The following table reports calculated band gaps for 13 crystals that contain oxygen, obtained with r2SCAN in VASP. All calculations were performed on structures that had previously been relaxed with PBEsol. The mean atomic mass is included for reference and is fixed by the formula, independent of the calculations.

```json
[
  {"crystal": "LaTa3O9", "structure": "C2/m", "mean atomic mass (u)": 63.52, "band gap (eV)": 2.82},
  {"crystal": "K3AuH4O4", "structure": "Imm2", "mean atomic mass (u)": 31.86, "band gap (eV)": 0.52},
  {"crystal": "Hf2SnO6", "structure": "C2", "mean atomic mass (u)": 63.52, "band gap (eV)": 4.21},
  {"crystal": "La2TiCoO6", "structure": "Fm-3m", "mean atomic mass (u)": 48.06, "band gap (eV)": 0.00},
  {"crystal": "SnPbSO2", "structure": "P4/mmm", "mean atomic mass (u)": 77.99, "band gap (eV)": 0.00},
  {"crystal": "Ta3AgO8", "structure": "Pmmn", "mean atomic mass (u)": 64.89, "band gap (eV)": 1.77},
  {"crystal": "MnWO4", "structure": "Cmmm", "mean atomic mass (u)": 50.46, "band gap (eV)": 0.00},
  {"crystal": "BaZrAl2O6", "structure": "Imm2", "mean atomic mass (u)": 37.85, "band gap (eV)": 3.78},
  {"crystal": "CaCuSnO4", "structure": "I4mm", "mean atomic mass (u)": 40.90, "band gap (eV)": 0.00},
  {"crystal": "Zn4SnO5", "structure": "R3m", "mean atomic mass (u)": 46.02, "band gap (eV)": 0.00},
  {"crystal": "HfTi3O8", "structure": "C222", "mean atomic mass (u)": 37.51, "band gap (eV)": 2.70},
  {"crystal": "ZrTiSi2O8", "structure": "I-4m2", "mean atomic mass (u)": 26.94, "band gap (eV)": 3.01},
  {"crystal": "Hf3TiO8", "structure": "I-42m", "mean atomic mass (u)": 59.28, "band gap (eV)": 3.81}
]
```

The band gap does not follow the mean atomic mass in any clear way across the table. The mean band gap is 3.57 eV among the 3 crystals that contain hafnium and 1.19 eV among the remaining ones.